Below are 17 crystals of space group R3m, each with its Debye temperature, minimum optical phonon frequency and formation energy as calculated with PBE in VASP.

| crystal | elastic Debye temperature (K) | min. optical phonon at Γ (cm⁻¹) | formation energy (eV/atom) |
|---|---|---|---|
| Si6GeSn | 462 | 88 | 0.078 |
| Sb7As | 194 | 44 | 0.014 |
| ZnGeN2 | 519 | 121 | −0.007 |
| Al2Ga2Sb3As | 279 | 39 | −0.190 |
| In2AsP | 258 | 48 | −0.230 |
| MnCdTe2 | 161 | 34 | −0.272 |
| AlInP2 | 376 | 78 | −0.402 |
| HfZnP2 | 197 | 46 | −0.410 |
| Cd3Hg2Se2S3 | 179 | 20 | −0.433 |
| ZnSiN2 | 658 | 165 | −0.467 |
| TaMoN | 346 | 97 | −0.482 |
| Mg2BeCd2Te5 | 180 | 22 | −0.546 |
| Mg2AsBr | 195 | 48 | −0.759 |
| KScPBr | 268 | 70 | −1.291 |
| ScAlN2 | 603 | 165 | −1.389 |
| LaScSb2O6 | 242 | 35 | −2.360 |
| BaCeO2F2 | 291 | 82 | −3.491 |

The Debye temperature ranges from 161 K for MnCdTe2 to 658 K for ZnSiN2. In general, the Debye temperature rises with the minimum optical phonon frequency, although not in every case. Mg2AsBr departs from this tendency: its minimum optical phonon frequency is higher than that of Al2Ga2Sb3As (48 cm⁻¹ against 39 cm⁻¹), yet its Debye temperature is lower (195 K against 279 K). For the 4 crystals that contain nitrogen, the mean Debye temperature comes to 532 K. The remaining crystals average 252 K. These results do not establish that every crystal listed can be synthesised. Some are known only as calculated structures.